**Calculated Poisson's ratio, longitudinal speed of sound and shear modulus of crystals of two elements**

Listed are 11 crystals of two elements together with their Poisson's ratio, longitudinal speed of sound and shear modulus. The values were calculated in GPAW with revPBE.

| crystal | Poisson's ratio | longitudinal speed of sound (km/s) | shear modulus (GPa) |
|---|---|---|---|
| SiGe (zinc blende) | 0.195 | 6.242 | 55.0 |
| SiGe7 (P-43m) | 0.199 | 4.953 | 42.9 |
| Si5Ge3 (P-43m) | 0.199 | 6.671 | 56.5 |
| Si3Ge (P-4m2) | 0.204 | 7.207 | 58.4 |
| GaAs (zinc blende) | 0.227 | 4.716 | 38.5 |
| AlN (zinc blende) | 0.242 | 10.478 | 116.7 |
| InAs (zinc blende) | 0.268 | 3.888 | 25.0 |
| ScSb (rock salt) | 0.270 | 4.518 | 34.2 |
| MgO (wurtzite) | 0.309 | 7.989 | 47.3 |
| TiCo (CsCl type) | 0.312 | 6.161 | 67.8 |
| MgTe (wurtzite) | 0.330 | 3.686 | 12.3 |

For most pairs of crystals in the table, the one with the higher longitudinal speed of sound also has the higher shear modulus. MgO and TiCo illustrate that the relation is not strict: MgO has the higher longitudinal speed of sound of the two (7.989 km/s against 6.161 km/s), yet the lower shear modulus (47.3 GPa against 67.8 GPa). With 116.7 GPa, AlN shows the highest shear modulus of the set, while MgTe, with 12.3 GPa, shows the lowest.